# Ionisation energy, electron affinity and band gap for a set of films with (100) faces

The table lists 9 films with (100) faces with their ionisation energy, electron affinity and band gap, all calculated with rev-vdW-DF2 in CP2K 2026.2. These values rest on structures relaxed earlier with PBE.

```
crystal            crystal structure             film  ionisation energy (eV)  electron affinity (eV)  band gap (eV)
BaClF(100)                    P4/nmm            8.9 Å                     6.5                     1.7           4.89
Al2O3(100)                      C2/m            5.8 Å                     7.1                     2.9           4.23
Si2Ge3Sn(100)                 Pmn2_1  4.1 Å, H-capped                     5.2                     3.2           1.95
TlBiSeS(100)                    C2/m           15.1 Å                     4.4                     3.6           0.80
YSc4N5(100)                     C2/m           18.8 Å                     4.1                     3.8           0.28
Al2In3Sb3As2(100)               Imm2            4.4 Å                     4.9                     3.9           0.98
Al2InP3(100)                  Cmc2_1           17.9 Å                     5.7                     4.0           1.70
Sr2ZrSnO6(100)                P4/mbm           11.6 Å                     6.2                     4.2           2.03
Si2Ge2SnC(100)                  Imm2            3.8 Å                     5.1                     4.2           0.85
```

Of the crystals in the table, BaClF(100) has the largest band gap, 4.89 eV, and YSc4N5(100) the smallest, 0.28 eV. On the whole, the ionisation energy rises with the band gap: where the band gap is larger, the ionisation energy tends to be higher too. This does not hold for BaClF(100) against Al2O3(100). With 4.89 eV its band gap is larger than the 4.23 eV of Al2O3(100), but its ionisation energy is lower: 6.5 eV compared with 7.1 eV.